Computed densities of crystals of space group R3m

For 10 crystals of space group R3m, the densities listed in the table are results of calculations carried out with MACE at the MACE-MPA-0 level. The column of mean atomic masses derives from the formulas and not from the calculations.

| crystal | mean atomic mass (u) | density (g/cm³) |
|---|---|---|
| CdSnSb2 | 118.66 | 5.5 |
| HgPbS2 | 117.98 | 6.9 |
| Cd5Se2S3 | 81.62 | 4.9 |
| Si3Pb | 72.86 | 4.8 |
| Ti7TaC4 | 47.01 | 5.8 |
| B2SbP | 43.59 | 4.8 |
| MgCo4O8 | 29.85 | 4.7 |
| ScAlO3 | 23.99 | 3.8 |
| Si6GeC7 | 23.23 | 3.6 |
| B12SbP | 20.18 | 3.4 |

The density spans the range from 3.4 g/cm³ for B12SbP to 6.9 g/cm³ for HgPbS2. On the whole, the mean atomic mass and the density rise together: where the mean atomic mass is higher, the density is usually higher too. One departure from the trend concerns Cd5Se2S3 and Ti7TaC4. Although the mean atomic mass of Cd5Se2S3 is higher, at 81.62 u compared with 47.01 u, its density is lower, 4.9 g/cm³ against 5.8 g/cm³. That Cd5Se2S3 is less dense than Ti7TaC4 even though its atoms are heavier is due to the room they take up, with a volume per atom of 27.8 Å³ compared with 13.3 Å³ for Ti7TaC4.